### Densities of states near the Fermi level of crystals that contain indium

For 14 crystals that contain indium I calculated the densities of states near the Fermi level with r2SCAN, using VASP, and collected the results below. Structures: relaxed earlier with PBEsol, then used as they were. Mean atomic mass comes from the formula alone, not from the calculations.

```
crystal      structure  DOS within 0.2 eV of the Fermi level (states/eV per atom)  mean atomic mass (u)
InAu3       Cu3Au type                                                       0.29                176.43
In2Cd4AgIr         R3m                                                       0.32                122.42
La3InC           Pm-3m                                                       0.57                108.71
In3Te3N          P-62m                                                       0.45                105.90
In3NiPd           P3m1                                                       0.28                101.91
AlIn4Sb4P         P4mm                                                       0.40                100.43
In2Sb2As3P        Pmm2                                                       0.23                 91.11
In2Fe3            R-3m                                                       0.78                 79.43
ScInGeSe4        I-4m2                                                       0.16                 78.33
In2B2SbP3         Fmm2                                                       0.40                 58.24
Ti2InS4I        P4/mmm                                                       0.75                 58.21
InAgO3             R3m                                                       0.27                 54.14
In2CuO4         I4/mmm                                                       0.10                 51.03
InCuO3             R3m                                                       0.33                 45.27
```

Sorting by mean atomic mass tells little about density of states near the Fermi level. The two look unrelated in this set. For the 3 crystals that contain oxygen, the density of states near the Fermi level averages 0.23 states/eV per atom. The others average 0.42 states/eV per atom.